Computed elastic constant C33, band gap and volume per atom for crystals of three elements

Using PBE as implemented in VASP 6.6.1, we obtain the elastic constant C33, band gap and volume per atom of 15 crystals of three elements, shown in the table.

| crystal | C33 (GPa) | band gap (eV) | volume per atom (Å³) |
|---|---|---|---|
| Mg2AsI (R3m) | 12.6 | 0.72 | 33.13 |
| ZrSiTe (P4/nmm) | 20.3 | 0.00 | 23.11 |
| Tl2IBr (P4/mmm) | 33.3 | 1.98 | 36.26 |
| NaAgSe (I4/mmm) | 41.4 | 1.50 | 32.50 |
| Ge2SnPb (P-4m2) | 59.4 | 0.00 | 31.70 |
| AlGa4Sb5 (I-4m2) | 72.3 | 0.00 | 30.10 |
| Cd2TeSe (P4/mmm) | 89.8 | 0.00 | 26.29 |
| Al3SbP2 (P3m1) | 139.5 | 0.34 | 23.71 |
| ZrWSi (P3m1) | 235.3 | 0.00 | 18.29 |
| RbNbN2 (R-3m) | 235.4 | 0.80 | 14.79 |
| Mg3SO2 (P-3m1) | 239.9 | 0.49 | 12.15 |
| YBiO4 (I4_1/amd) | 251.0 | 0.80 | 15.99 |
| AlBO3 (R-3c) | 316.1 | 5.82 | 8.15 |
| Si3SnC4 (R3m) | 455.1 | 0.58 | 11.90 |
| Zr3MoN4 (P-6m2) | 472.4 | 0.00 | 11.57 |

A larger volume per atom largely goes together with a lower elastic constant C33, though not for every pair of crystals. Ge2SnPb departs from this trend: its volume per atom is larger than that of ZrSiTe (31.70 Å³ against 23.11 Å³), yet its elastic constant C33 is higher (59.4 GPa against 20.3 GPa). Zr3MoN4 has the highest elastic constant C33 in the table (472.4 GPa), and Mg2AsI has the lowest elastic constant C33 (12.6 GPa).

Compared with measurement, PBE usually gives slightly larger volumes and therefore slightly lower densities.